We calculated the net spin moment per atom, density and degree of spin polarisation near the Fermi level of 8 crystals of space group Fm-3m with r2SCAN in the unnamed code. The results are collected in the table. Whether every crystal listed here can be synthesized is not established by these calculations. Some are known only as hypothetical structures.

| crystal | net moment per atom (μB) | density (g/cm³) | degree of spin polarisation (%) |
|---|---|---|---|
| Ba2CoMoO6 | 0.30 | 6.68 | 100.00 |
| ZrCuF6 | 0.12 | 3.46 | 100.00 |
| Sr2TiFeO6 | 0.40 | 5.36 | 99.91 |
| NaCa2OsO6 | 0.10 | 5.18 | 91.17 |
| Fe7Co | 2.67 | 7.83 | 71.41 |
| Fe7Cu | 2.42 | 7.87 | 68.56 |
| Ba2FeBiO6 | 0.30 | 7.42 | 56.40 |
| AlFe6SnC2 | 1.14 | 7.39 | 44.55 |

The highest density belongs to Fe7Cu (7.87 g/cm³). The lowest belongs to ZrCuF6 (3.46 g/cm³). As a tendency, the net spin moment per atom is larger for the crystals with a higher density. The tendency fails for Ba2FeBiO6 and Sr2TiFeO6. Although Ba2FeBiO6 has the higher density, 7.42 g/cm³ against 5.36 g/cm³, its net spin moment per atom of 0.30 μB is smaller than the 0.40 μB of Sr2TiFeO6. The mean density is 7.17 g/cm³ for the 5 crystals that contain iron and 5.11 g/cm³ for all others.